## The shear modulus, elastic constant C12, elastic constant C11 and degree of spin polarisation near the Fermi level of crystals that contain platinum

Here we collect calculated values of the shear modulus, elastic constant C12, elastic constant C11 and degree of spin polarisation near the Fermi level for 9 crystals that contain platinum. Every value comes from r2SCAN calculations run in the unnamed code.

| crystal | structure | shear modulus (GPa) | C12 (GPa) | C11 (GPa) | degree of spin polarisation (%) |
|---|---|---|---|---|---|
| CoPt7 | Fm-3m | 79 | 219 | 333 | 15 |
| CoPt3 | Cu3Au type | 98 | 195 | 341 | 15 |
| Al2CoPt | Heusler | 92 | 143 | 266 | 40 |
| Mn4Co3Pt | P4/mmm | 103 | 139 | 303 | 82 |
| TiAl2Pt | Heusler | 73 | 120 | 222 | 81 |
| Ti2VPt | Heusler | 71 | 114 | 261 | 68 |
| MnPtSb | half-Heusler | 35 | 101 | 152 | 42 |
| DyPtBi | half-Heusler | 44 | 52 | 125 | 94 |
| CoPtH6 | R-3 | 35 | 24 | 99 | 100 |

The degree of spin polarisation near the Fermi level and the elastic constant C12 tend to move in opposite directions: a higher degree of spin polarisation near the Fermi level mostly goes with a lower elastic constant C12. One case running against this is Mn4Co3Pt, whose degree of spin polarisation near the Fermi level (82 %) exceeds that of MnPtSb (42 %) while its elastic constant C12 (139 GPa) is higher than that of MnPtSb (101 GPa).